**Formation energy and mean nearest-neighbour distance, calculated for crystals that contain aluminium**

Calculated with PBEsol in the unnamed code, the formation energy and mean nearest-neighbour distance of 15 crystals that contain aluminium are listed here. The mean atomic mass column follows directly from each formula.

```json
[
  {"crystal": "NaAl3Ag2O6", "structure": "C2/m", "formation energy (eV/atom)": -2.09, "mean nearest-neighbour distance (Å)": 2.069, "mean atomic mass (u)": 35},
  {"crystal": "Sc5AlN6", "structure": "P-6m2", "formation energy (eV/atom)": -1.78, "mean nearest-neighbour distance (Å)": 2.098, "mean atomic mass (u)": 28},
  {"crystal": "Sc4AlBN6", "structure": "P3m1", "formation energy (eV/atom)": -1.32, "mean nearest-neighbour distance (Å)": 1.899, "mean atomic mass (u)": 25},
  {"crystal": "Ti5Al2C3", "structure": "R-3m", "formation energy (eV/atom)": -0.81, "mean nearest-neighbour distance (Å)": 2.242, "mean atomic mass (u)": 33},
  {"crystal": "AlGa4N5", "structure": "I-4m2", "formation energy (eV/atom)": -0.75, "mean nearest-neighbour distance (Å)": 1.932, "mean atomic mass (u)": 38},
  {"crystal": "Al3Ni2Ru", "structure": "P-3m1", "formation energy (eV/atom)": -0.66, "mean nearest-neighbour distance (Å)": 2.500, "mean atomic mass (u)": 50},
  {"crystal": "Ti4Al3Si5", "structure": "Cm", "formation energy (eV/atom)": -0.56, "mean nearest-neighbour distance (Å)": 2.558, "mean atomic mass (u)": 34},
  {"crystal": "Al4RuOs", "structure": "P2_1/c", "formation energy (eV/atom)": -0.51, "mean nearest-neighbour distance (Å)": 2.565, "mean atomic mass (u)": 67},
  {"crystal": "Al5Ir", "structure": "I4/mcm", "formation energy (eV/atom)": -0.44, "mean nearest-neighbour distance (Å)": 2.562, "mean atomic mass (u)": 55},
  {"crystal": "Ti5Al4Cu", "structure": "P4/mmm", "formation energy (eV/atom)": -0.35, "mean nearest-neighbour distance (Å)": 2.753, "mean atomic mass (u)": 41},
  {"crystal": "BaAlGa", "structure": "P-6m2", "formation energy (eV/atom)": -0.35, "mean nearest-neighbour distance (Å)": 2.908, "mean atomic mass (u)": 78},
  {"crystal": "AlIn6As7", "structure": "I-4m2", "formation energy (eV/atom)": -0.22, "mean nearest-neighbour distance (Å)": 2.600, "mean atomic mass (u)": 89},
  {"crystal": "TiAl5", "structure": "R-3c", "formation energy (eV/atom)": -0.21, "mean nearest-neighbour distance (Å)": 2.743, "mean atomic mass (u)": 30},
  {"crystal": "GaAlSb2", "structure": "P4/mmm", "formation energy (eV/atom)": 0.03, "mean nearest-neighbour distance (Å)": 2.837, "mean atomic mass (u)": 85},
  {"crystal": "AlSbAs2", "structure": "P-4m2", "formation energy (eV/atom)": 0.08, "mean nearest-neighbour distance (Å)": 2.544, "mean atomic mass (u)": 75}
]
```

Where the mean nearest-neighbour distance is larger, the formation energy is mostly higher too. An exception is Ti5Al4Cu. Its mean nearest-neighbour distance, 2.753 Å, is larger than that of AlSbAs2, 2.544 Å, but its formation energy, -0.35 eV/atom, is lower than the 0.08 eV/atom of AlSbAs2. The mean nearest-neighbour distance is largest for BaAlGa and smallest for Sc4AlBN6.